Crystals that contain strontium: effective electron masses

We ran PBE+D3(BJ) calculations in CP2K 2026.2 on 7 crystals that contain strontium, and what you see in the table are the resulting effective electron masses. We took the structures as relaxed with PBE and then ran the calculations on them. The mean atomic mass isn't something we calculated. It follows directly from the formula.

| crystal | structure | mean atomic mass (u) | electron mass (mₑ) |
|---|---|---|---|
| SrMg2P2 | P-3m1 | 40 | 0.376 |
| SrCa2F6 | Immm | 31 | 0.542 |
| SrMg2Bi2 | P-3m1 | 111 | 0.039 |
| Sr2NF | R-3m | 52 | 0.329 |
| SrMg2As2 | P-3m1 | 57 | 0.351 |
| Sr3SiSe | P3m1 | 74 | 0.195 |
| SrMg2Sb2 | P-3m1 | 76 | 0.292 |

If you sort by mean atomic mass, the effective electron mass mostly goes down, so a higher mean atomic mass tends to come with a smaller effective electron mass. Not every crystal fits, though. SrMg2As2 has a mean atomic mass of 57 u against 52 u for Sr2NF, but its effective electron mass, at 0.351 mₑ, is larger than the 0.329 mₑ of Sr2NF.